This table contains 8 point defects in crystals that contain platinum together with their gap between filled and empty levels and maximum shift of a host atom. None of the values were taken from elsewhere, since I calculated all of them with GFN1-xTB in tblite 0.8.0.

\begin{tabular}{lrrrr}
\hline
crystal & crystal structure & defect & gap between filled and empty levels (eV) & max. shift of a host atom (Å) \\
\hline
PtSeS & – & S-on-Se antisite, sheet, cell of 36 atoms & 1.3 & 0.038 \\
Pt3Se5S & – & Pt-on-Se antisite (site 3 of 5), sheet, cell of 27 atoms & 1.1 & 0.029 \\
Pt4Se7S & – & Pt-on-Se antisite (site 1 of 5), sheet, cell of 24 atoms & 1.0 & 0.034 \\
Pt4SeS7 & – & S vacancy (site 3 of 3), sheet, cell of 35 atoms & 0.8 & 0.214 \\
PtS2 & – & Pt vacancy, sheet, cell of 35 atoms & 0.8 & 0.690 \\
PtSe2 & – & Se vacancy, sheet, cell of 35 atoms & 0.7 & 0.301 \\
Zr3PtS8 & R-3m & Pt-on-Zr antisite, cell of 24 atoms & 0.2 & 0.082 \\
PtS & P4\_2/mmc & Cu interstitial, −1\% biaxial strain in the (001) plane, cell of 33 atoms & 0.0 & 0.321 \\
\hline
\end{tabular}

At the top of the range for maximum shift of a host atom is the Pt vacancy in PtS2 with 0.690 Å, and at the bottom is the Pt-on-Se antisite in Pt3Se5S with 0.029 Å. Crystals with a larger maximum shift of a host atom mostly have a smaller gap between filled and empty levels, though this is a tendency and not a strict rule. For the Pt vacancy in PtS2 and the Pt-on-Zr antisite in Zr3PtS8, the relation is reversed. The maximum shift of a host atom of the Pt vacancy in PtS2 is larger (0.690 Å against 0.082 Å), but its gap between filled and empty levels is larger (0.8 eV against 0.2 eV). If I only take the 5 crystals that contain selenium, the mean maximum shift of a host atom is 0.123 Å. The other crystals give a mean of 0.364 Å.